**Films with (110) faces, density of states near the Fermi level and work function from calculation**

The table lists the density of states near the Fermi level and work function of 9 films with (110) faces, calculated with PBE in VASP 6.6.1. Geometries were taken from a preceding PBEsol relaxation.

| crystal | crystal structure | film | DOS within 0.2 eV of the Fermi level (states/eV per atom) | work function (eV) |
|---|---|---|---|---|
| TaC(110) | rock salt | 11.0 Å | 0.4 | 4.08 |
| NiIrSi2(110) | Pmm2 | 6.7 Å | 0.4 | 4.82 |
| TiN(110) | rock salt | 5.9 Å | 0.5 | 3.26 |
| Li3Cd(110) | Fm-3m | 11.6 Å | 0.5 | 3.40 |
| RuO2(110) | Pa-3 | 6.8 Å | 0.6 | 4.85 |
| Ti2ZnAl(110) | – | 9 Å, Al at the surface | 0.8 | 4.58 |
| AlNiCuRh(110) | Pmm2 | 6.4 Å | 0.9 | 4.82 |
| WGe2(110) | I4/mmm | 4.7 Å | 0.9 | 4.51 |
| Ti2CuAg(110) | P4mm | 6.7 Å | 1.1 | 4.24 |

For RuO2(110) and AlNiCuRh(110), work function agrees closely (4.85 eV against 4.82 eV), but density of states near the Fermi level does not (0.6 states/eV per atom against 0.9 states/eV per atom). No correlation between work function and density of states near the Fermi level can be identified from these values.